**Surface energy and mean nearest-neighbour distance of films that contain tungsten**

We have now calculated the surface energy and mean nearest-neighbour distance for 13 films that contain tungsten, using EAM in LAMMPS 22 Jul 2025, and the results are collected in the table.

```
crystal       crystal structure    film  surface energy (J/m²)  mean nearest-neighbour distance (Å)
Co3W(0001)             P6_3/mmc   4.1 Å                   1.79                                 2.46
TaWMo(010)                 Fmm2   9.1 Å                   2.25                                 2.74
TiW(100)                   Cmmm   7.9 Å                   2.25                                 2.76
WMo3(010)                  Cmmm  11.1 Å                   2.27                                 2.71
WMo2(010)                  C2/m   4.4 Å                   2.31                                 2.68
W3Mo2(010)                 Fmmm   6.8 Å                   2.41                                 2.71
W3Mo(010)                  Immm   8.9 Å                   2.46                                 2.72
WMo4(110)                  I4/m  14.8 Å                   2.47                                 2.71
WMo6(001)                  C2/m  15.7 Å                   2.59                                 2.69
TiTa2W3(100)               P2/m   8.4 Å                   2.81                                 2.69
TaW2(10-10)           CdI2 type   7.9 Å                   2.82                                 2.71
WMo5(100)                  P2/m  10.9 Å                   2.83                                 2.67
W5Mo2(100)                 Fmmm   6.3 Å                   2.84                                 2.72
```

The surface energy is highest for W5Mo2(100) and lowest for Co3W(0001), with values of 2.84 J/m² and 1.79 J/m². We see no clear relation between the surface energy and the mean nearest-neighbour distance in this table.